The density and maximum zone-centre phonon frequency without LO shift of 9 crystals that contain selenium were obtained from PBEsol+D3 calculations performed with SIESTA 5.4.2 and are collected in the table. Unlike the other quantities, the mean atomic mass follows from the composition alone and was not obtained from the calculations.

| crystal | structure | mean atomic mass (u) | density (g/cm³) | max. phonon at Γ, no LO shift (cm⁻¹) |
|---|---|---|---|---|
| Ga2SeS | R3m | 63 | 4.62 | 342.27 |
| CaSe2 | I4/mmm | 66 | 4.55 | 225.91 |
| Ga4TeSe2S | P3m1 | 75 | 5.05 | 326.75 |
| ZnCdSe2 | R3m | 84 | 5.55 | 230.77 |
| Cd2SeS | P4/mmm | 84 | 6.68 | 220.72 |
| Zn2TeSe | Pmn2_1 | 84 | 5.59 | 237.30 |
| InSe | C2/m | 97 | 6.41 | 221.32 |
| Cd2TeSe | Pmn2_1 | 108 | 5.91 | 202.20 |
| Hg5TeSe4 | I-4m2 | 145 | 8.04 | 186.76 |

Where the maximum zone-centre phonon frequency without LO shift is higher, the mean atomic mass is mostly lower. Zn2TeSe goes against this: its maximum zone-centre phonon frequency without LO shift is higher than that of CaSe2 (237.30 cm⁻¹ against 225.91 cm⁻¹), yet its mean atomic mass is higher (84 u against 66 u). The highest maximum zone-centre phonon frequency without LO shift in the table is found for Ga2SeS (342.27 cm⁻¹), and the lowest for Hg5TeSe4 (186.76 cm⁻¹).